## The maximum zone-centre phonon frequency without LO shift and density of crystals that contain zirconium

For 14 crystals that contain zirconium, the maximum zone-centre phonon frequency without LO shift and density were calculated with PET-OMat-S using UPET and are given below.

```
crystal    structure  max. phonon at Γ, no LO shift (cm⁻¹)  density (g/cm³)
ZrHf5N6         P2/m                                   517            12.59
Zr2W3N5       I4/mmm                                   621            12.06
ZrWN2           Pmm2                                   563            11.23
ZrTaC2          R-3m                                   675            10.21
ZrRu2N3        P-3m1                                   594             8.92
Zr2TiTaN4     P4/mmm                                   527             8.65
ZrHfSiGe        Pmmm                                   330             8.26
ZrMo2N3         Immm                                   618             8.20
Zr2CoAg         Amm2                                   197             7.80
Zr8C3N5         C2/m                                   598             6.95
ZrCo2SnH6       Amm2                                  1532             6.35
SrZrPd2P2        R3m                                   247             5.89
ZrSiGe2O8       Cmm2                                   822             5.35
ZrAlC2          R-3m                                   583             5.13
```

The density and the maximum zone-centre phonon frequency without LO shift show no clear relation in this table. For the 7 crystals that contain nitrogen, the density averages 9.80 g/cm³, compared with 7.00 g/cm³ for the rest.